Computed gap between filled and empty levels and distance to the site's neighbours for a set of phosphorus-doped crystals that contain arsenic

What follows is a table of 14 phosphorus-doped crystals that contain arsenic together with their gap between filled and empty levels and distance to the site's neighbours, each value calculated with r2SCAN in VASP.

```
crystal    crystal structure                     defect  gap between filled and empty levels (eV)  mean distance to neighbours (Å)
Al5GaAs6                Pmm2  P-doped, cell of 24 atoms                                      1.75                             2.39
MgSiAs2                I-42d  P-doped, cell of 32 atoms                                      1.51                             2.42
BAs              zinc blende  P-doped, cell of 54 atoms                                      1.37                             1.99
Al2Ga3As5                R3m  P-doped, cell of 30 atoms                                      1.36                             2.38
Al3Ga4As7                R3m  P-doped, cell of 42 atoms                                      1.35                             2.39
Al4SbAs3               P-43m  P-doped, cell of 32 atoms                                      1.31                             2.39
Al4In3As7                R3m  P-doped, cell of 42 atoms                                      1.20                             2.43
GaAs                wurtzite  P-doped, cell of 36 atoms                                      1.03                             2.38
Si3As4                 P-43m  P-doped, cell of 28 atoms                                      0.64                             2.29
Ga3InAs4                P3m1  P-doped, cell of 48 atoms                                      0.33                             2.41
Tl3AsSe3                 R3m  P-doped, cell of 28 atoms                                      0.20                             2.26
SrIn2As2            P6_3/mmc  P-doped, cell of 30 atoms                                      0.09                             2.65
NbAs                  I4_1md  P-doped, cell of 36 atoms                                      0.00                             2.58
ZnAlAsSe                 R3m  P-doped, cell of 28 atoms                                      0.00                             2.31
```

Looking at the distance to the site's neighbours column, P-doped SrIn2As2 stands at the top with 2.65 Å, whereas P-doped BAs, at 1.99 Å, has the smallest distance to the site's neighbours of the table. Within this set of crystals, the gap between filled and empty levels does not depend on the distance to the site's neighbours in any evident manner.